### Fermi velocity, density and mean nearest-neighbour distance of crystals that contain indium

We calculated the Fermi velocity, density and mean nearest-neighbour distance of 7 crystals that contain indium with PBEsol, using Quantum ESPRESSO 7.5. The table collects the results.

| crystal | mean Fermi velocity (×10⁵ m/s) | density (g/cm³) | mean nearest-neighbour distance (Å) |
|---|---|---|---|
| InBi (rock salt) | 11.1 | 9.0 | 3.1033 |
| In2Hg (I4/mmm) | 12.5 | 9.7 | 3.1623 |
| InNi2Sb (Heusler) | 4.7 | 9.4 | 2.7282 |
| InAgPt2 (P4/mmm) | 6.0 | 15.6 | 2.8220 |
| In2SbP (R-3m) | 8.1 | 6.7 | 2.8076 |
| LaGaIn (P-6m2) | 5.0 | 7.0 | 2.8701 |
| In2AgN (P4/mmm) | 3.8 | 6.1 | 2.2403 |

Crystals with a higher Fermi velocity mostly have a larger mean nearest-neighbour distance too. In2SbP and LaGaIn go against this. In2SbP has the higher Fermi velocity, 8.1 ×10⁵ m/s to 5.0 ×10⁵ m/s, while its mean nearest-neighbour distance of 2.8076 Å is smaller than the 2.8701 Å of LaGaIn. The Fermi velocity ranges from 3.8 ×10⁵ m/s for In2AgN up to 12.5 ×10⁵ m/s for In2Hg.